# Crystals with the rock-salt structure: Fermi velocity and density of states near the Fermi level

Using VASP 6.6.1 with LAK, we computed the Fermi velocity and density of states near the Fermi level of 8 crystals with the rock-salt structure. The results are listed in the table. The atomic positions and cell shapes came from an earlier relaxation with PBE. The column with the mean atomic mass was added from the formulas and was not an output of the calculations.

```
crystal  mean Fermi velocity (×10⁵ m/s)  DOS within 0.2 eV of the Fermi level (states/eV per atom)  mean atomic mass (u)
DyBi                               0.92                                                        3.2                 185.7
TbTe                               2.15                                                        1.8                 143.3
TbS                                3.45                                                        1.0                  95.5
FeSi                               5.82                                                        0.8                  42.0
NiSb                               9.10                                                        0.6                  90.2
NiSi                               7.97                                                        0.6                  43.4
CdAs                               8.41                                                        0.6                  93.7
NbN                                8.45                                                        0.5                  53.5
```

NiSb came out with the highest Fermi velocity, 9.10 ×10⁵ m/s, and DyBi with the lowest Fermi velocity, 0.92 ×10⁵ m/s. Crystals with a higher density of states near the Fermi level tended to have a lower Fermi velocity. NiSb and NbN went against this. With 0.6 states/eV per atom, NiSb had a higher density of states near the Fermi level than NbN, which had 0.5 states/eV per atom. Even so, the Fermi velocity of NiSb, 9.10 ×10⁵ m/s, was higher than that of NbN, 8.45 ×10⁵ m/s.